# Table of change in volume per atom and density of states near the Fermi level for point defects in crystals that contain nitrogen

Here we look at 16 point defects in crystals that contain nitrogen. The table shows their change in volume per atom and density of states near the Fermi level. We calculated these values with PBE, using VASP 6.6.1.

| crystal | crystal structure | defect | change in volume (%) | DOS within 0.4 eV of the Fermi level (states/eV per atom) |
|---|---|---|---|---|
| WMoN2 | Pmm2 | 25% S | 10.6 | 0.5 |
| TaVN2 | Cm | 8.33% C | 0.3 | 0.2 |
| Ti3CN2 | P-3m1 | 25% P | 9.2 | 0.4 |
| ZrHfN2 | Pmma | 12.5% Pb | 2.9 | 0.3 |
| Ta3CN2 | Amm2 | 5.56% Bi | 1.8 | 0.3 |
| TiMoN2 | P-6m2 | 25% C, +0.8% biaxial strain in the (0001) plane | 0.3 | 0.5 |
| Al3B4PN6 | Imm2 | 8.33% C | 2.0 | 0.1 |
| HfTiN2 | P4/nmm | 6.25% C | 0.5 | 0.4 |
| WMo3N4 | P-3m1 | Ta-doped, cell of 32 atoms | 0.4 | 0.4 |
| Nb2W3C2N3 | P-6m2 | P-doped, cell of 40 atoms | 2.1 | 0.3 |
| Zr2HfTiN4 | P4/mmm | 25% W | -2.4 | 0.4 |
| HfTiBN | R3m | 14.3% Se | 4.0 | 0.3 |
| Zr2TiN3 | I4/mmm | Hf-doped, cell of 30 atoms | -0.3 | 0.4 |
| ZrN | rock salt | 6.25% C | 0.5 | 0.3 |
| Hf4C3N | Pm-3m | O-doped, cell of 32 atoms | -0.2 | 0.2 |
| TaWCN | Pmm2 | 12.5% Bi | 2.5 | 0.2 |

Let us start with the change in volume per atom. WMoN2 with 25% S has the largest change in volume per atom in the table, at 10.6 %. Zr2HfTiN4 with 25% W has the smallest, at -2.4 %. Next, compare the change in volume per atom with the density of states near the Fermi level. In this table, the two show no clear relation.